The following table covers 10 crystals of space group Cmmm. Their longitudinal speed of sound, transverse speed of sound and Young's modulus are not measured values but results of MACE-MPA-0 calculations that I carried out with MACE.

| crystal | longitudinal speed of sound (km/s) | transverse speed of sound (km/s) | Young's modulus (GPa) |
|---|---|---|---|
| HfSiO4 | 7.41 | 4.20 | 327.8 |
| ScTaO4 | 6.82 | 3.69 | 232.3 |
| TaNb2VO8 | 7.05 | 3.60 | 215.6 |
| Ni2PdPt | 4.86 | 2.48 | 212.9 |
| TiIrO4 | 6.31 | 3.07 | 192.0 |
| GdCo3Ni2 | 5.16 | 2.65 | 167.0 |
| Ba2CaNb3O9 | 6.44 | 3.17 | 158.2 |
| Fe5CuPt2 | 4.59 | 2.17 | 148.2 |
| Al4Ni3Pt | 5.63 | 2.60 | 144.4 |
| Hf3TiGe4 | 4.15 | 2.24 | 122.7 |

A higher longitudinal speed of sound usually goes together with a higher transverse speed of sound in this table. The tendency does not hold for TaNb2VO8 and ScTaO4. The longitudinal speed of sound is 7.05 km/s for TaNb2VO8 and 6.82 km/s for ScTaO4, so it is higher for TaNb2VO8, whereas the transverse speed of sound of TaNb2VO8 (3.60 km/s) is lower than that of ScTaO4 (3.69 km/s). Crystals that contain oxygen, of which there are 5, average 3.55 km/s in transverse speed of sound, while the others average 2.43 km/s.